Here are 6 crystals of space group P6_3/mmc that contain selenium. The maximum zone-centre phonon frequency without LO shift, lattice parameter a and elastic constant C44 in each row come from SevenNet-0 calculations run in SevenNet 0.13.0.

```
crystal	max. phonon at Γ, no LO shift (cm⁻¹)	a (Å)	C44 (GPa)
Zr2SeC	415.12	3.4922	68
AlAuSe2	342.72	3.8133	6
AlInSe3	324.10	4.2791	19
ScInSe3	254.80	4.3898	17
GaInSe3	237.40	4.2926	21
LiTaSe2	224.93	3.5277	17
```

The elastic constant C44 ranges from 6 GPa for AlAuSe2 up to 68 GPa for Zr2SeC. Sorting by lattice parameter a does not bring the elastic constant C44 into any clear order. The lattice parameter a of Zr2SeC is 3.4922 Å, that of LiTaSe2 3.5277 Å, close to each other. Yet the elastic constant C44 is 68 GPa for Zr2SeC and 17 GPa for LiTaSe2.